We calculated densities of states near the Fermi level for 6 crystals of space group P4/mmm that contain oxygen with PBE, using Elk, and put the results in the table below. The atomic positions and cells were relaxed with LDA first. Just to be clear, the mean atomic mass comes from the formula, not from the calculations.

| crystal | DOS within 0.2 eV of the Fermi level (states/eV per atom) | mean atomic mass (u) |
|---|---|---|
| InAuO | 0.34 | 109.3 |
| TiVPb2O6 | 0.29 | 60.9 |
| TiTaPb2O6 | 0.28 | 73.9 |
| InAgO | 0.22 | 79.6 |
| NaInO | 0.21 | 51.3 |
| LiInO | 0.14 | 45.9 |

In most cases, a crystal with a higher mean atomic mass also has a higher density of states near the Fermi level. InAgO and TiVPb2O6 don't follow the trend. The mean atomic mass of InAgO is 79.6 u, that of TiVPb2O6 60.9 u, yet InAgO has the lower density of states near the Fermi level: 0.22 states/eV per atom against 0.29 states/eV per atom.